For 11 crystals of space group R-3m that contain iron, the density, degree of spin polarisation near the Fermi level and maximum atomic spin moment were calculated with PBEsol in the unnamed plane-wave code and are given in the table.

```
crystal   density (g/cm³)  degree of spin polarisation (%)  max. spin moment of an atom (μB)
AlGaFe3              6.79                            33.61                              1.86
Fe4C3O               7.13                            43.24                              0.78
Fe2CoNi2             8.94                            48.27                              2.38
Fe2Ni5               9.07                            55.32                              2.36
FeCoNi6              9.13                            64.72                              2.77
FeCo2Ni4             9.23                            66.56                              2.41
Fe2Ni2Ru             9.66                            23.30                              2.13
Fe6CoPt             10.36                            37.15                              2.74
FeCo2Pd4            10.78                            70.80                              2.90
Fe2Ni2Pt            11.74                            55.97                              2.69
FeCo2Pt4            16.73                            53.92                              2.88
```

The maximum atomic spin moment ranges from 0.78 μB for Fe4C3O to 2.90 μB for FeCo2Pd4. Crystals with a larger maximum atomic spin moment tend to have a higher density as well. This does not hold for Fe2CoNi2 and Fe2Ni2Ru. The maximum atomic spin moment of Fe2CoNi2 is larger, 2.38 μB against 2.13 μB, while its density is lower, 8.94 g/cm³ against 9.66 g/cm³. The series FeCo2Ni4 2.41 μB, FeCo2Pd4 2.90 μB, FeCo2Pt4 2.88 μB follows one element down its group, yet the maximum atomic spin moment does not move in one direction. Despite almost equal values of maximum atomic spin moment, 2.90 μB for FeCo2Pd4 and 2.88 μB for FeCo2Pt4, the density is 10.78 g/cm³ for the one and 16.73 g/cm³ for the other. For the 6 crystals that contain cobalt, the maximum atomic spin moment averages 2.68 μB. The remaining crystals average 1.96 μB.